### Change in volume per atom, density of states near the Fermi level and substitution energy for a set of point defects in crystals that contain niobium

The table below lists the change in volume per atom, density of states near the Fermi level and substitution energy of 16 point defects in crystals that contain niobium, as calculated with PBEsol in VASP.

| crystal | crystal structure | defect | change in volume (%) | DOS within 0.4 eV of the Fermi level (states/eV per atom) | substitution energy (eV) |
|---|---|---|---|---|---|
| NbMoN2 | P-6m2 | V-doped, cell of 36 atoms | -0.785 | 0.42 | -2.050 |
| TiNbCN | P4/mmm | W-doped, cell of 32 atoms | -0.544 | 0.39 | 1.492 |
| NbAlNi2 | Heusler | Mo-doped, cell of 32 atoms | -0.527 | 0.70 | 0.970 |
| Ti2NbN3 | I4/mmm | Mo-doped, cell of 30 atoms | -0.491 | 0.43 | 1.681 |
| TaNbAl6 | Cmmm | Cu-doped, cell of 32 atoms | -0.468 | 0.25 | 0.500 |
| TaNb2N3 | P-6m2 | W-doped, +1.5% biaxial strain in the (0001) plane, cell of 24 atoms | -0.257 | 0.10 | 1.740 |
| TiNbH4 | R-3m | Mo-doped, cell of 24 atoms | -0.204 | 0.37 | 1.553 |
| Nb2InC | P6_3/mmc | Sn-doped, cell of 32 atoms | -0.154 | 0.45 | -0.075 |
| NbAl3 | I4/mmm | Ta-doped, cell of 36 atoms | -0.050 | 0.15 | 0.424 |
| NbAl5 | R-3c | Zn-doped, cell of 36 atoms | -0.027 | 0.33 | 0.503 |
| NbN | WC type | O-doped, cell of 36 atoms | 0.106 | 0.10 | -1.010 |
| TaNbC2 | R-3m | O-doped, cell of 28 atoms | 0.302 | 0.34 | -2.752 |
| Hf2Ta2NbC5 | C2/m | B-doped, cell of 30 atoms | 0.579 | 0.28 | 0.196 |
| NbRu2Mo | P4/mmm | Zr-doped, cell of 32 atoms | 0.774 | 1.05 | -0.328 |
| NbO | Pm-3m | Sb-doped, cell of 24 atoms | 2.455 | 0.38 | 3.837 |
| TiNbC2 | R-3m | P-doped, cell of 28 atoms | 3.270 | 0.33 | 1.127 |

The change in volume per atom is largest for P-doped TiNbC2, at 3.270 %, and smallest for V-doped NbMoN2, at -0.785 %. Within this set of crystals, the density of states near the Fermi level does not appear to depend on the change in volume per atom in any systematic way.

Only neutral defects are treated here, and their energies are referenced to the pure elements with which atoms are exchanged.